## Mean nearest-neighbour distance and surface energy of films that contain aluminium

Here are the mean nearest-neighbour distance and surface energy of 16 films that contain aluminium, as obtained from PET-OMAD-S calculations with UPET 0.3.1.

```
crystal            crystal structure    film  mean nearest-neighbour distance (Å)  surface energy (J/m²)
TaAlCo2(110)                  P4/mmm   5.9 Å                                2.489                    2.4
AlGa2InAs4(11-20)                R3m   6.2 Å                                2.469                    0.6
BaAl2Si2(010)                   Pnma   8.5 Å                                2.617                    0.8
AlAg(11-20)                     R-3m   5.8 Å                                2.660                    1.1
Al2GaAsP2(010)                  Imm2   9.8 Å                                2.360                    0.9
Al3Ga2InAs6(010)                  Cm  12.2 Å                                2.457                    0.7
TaAlRu2(110)                  P4/mmm   4.4 Å                                2.542                    2.5
AlBAs2(11-20)                    R3m  16.4 Å                                2.162                    0.5
GaAl3As4(11-20)                P-3m1   9.3 Å                                2.470                    0.7
Al3Sn(100)                    I4/mmm   4.3 Å                                2.890                    0.7
Zr2AlN(10-10)               P6_3/mmc  11.2 Å                                2.364                    2.1
NbAl12(001)                     Im-3   3.8 Å                                2.700                    1.3
Al5AsP4(100)                    Imm2   3.9 Å                                2.309                    0.8
AlCu(11-20)                     R-3m   8.3 Å                                2.523                    1.4
GaAlP2(11-20)                    R3m   7.7 Å                                2.330                    0.9
Ti2AlC(11-20)               P6_3/mmc   7.6 Å                                2.199                    2.6
```

Al3Sn(100) has the largest mean nearest-neighbour distance in the table at 2.890 Å, and AlBAs2(11-20) the smallest mean nearest-neighbour distance at 2.162 Å. There is no clear trend between the surface energy and the mean nearest-neighbour distance here.